### Crystals of three elements: minimum direct gap, density, effective electron mass and mean nearest-neighbour distance

The table lists the minimum direct gap, density, effective electron mass and mean nearest-neighbour distance of 10 crystals of three elements, calculated with PBE+D3(BJ) in SIESTA 5.4.2.

```
crystal	minimum direct gap (eV)	density (g/cm³)	electron mass (mₑ)	mean nearest-neighbour distance (Å)
Si2CN4 (Aea2)	4.22	2.245	0.853	1.512
Na2CO3 (P6_3/mmc)	3.38	2.405	0.600	1.692
AgBiO2 (R-3m)	2.00	7.666	0.435	2.162
Mg4CdSe5 (R3m)	1.82	3.711	0.167	2.590
RbAgO (I4/mmm)	1.44	4.763	0.553	2.326
MgZn3O4 (P-43m)	1.44	4.901	0.213	1.982
Mg2AsCl (P3m1)	1.37	2.889	0.196	2.541
Ga2CS (P3m1)	1.32	4.691	0.409	2.081
BaLi4N2 (I4_1/amd)	1.12	3.122	0.300	2.095
Al2SbAs (P3m1)	0.41	3.964	0.107	2.529
```

Effective electron mass and mean nearest-neighbour distance mostly change in opposite directions, with larger effective electron masses going along with smaller mean nearest-neighbour distances. RbAgO and MgZn3O4 go against this. RbAgO has the larger effective electron mass (0.553 mₑ against 0.213 mₑ), yet its mean nearest-neighbour distance, 2.326 Å, is larger than that of MgZn3O4, 1.982 Å. The largest effective electron mass belongs to Si2CN4 with 0.853 mₑ, the smallest effective electron mass to Al2SbAs with 0.107 mₑ.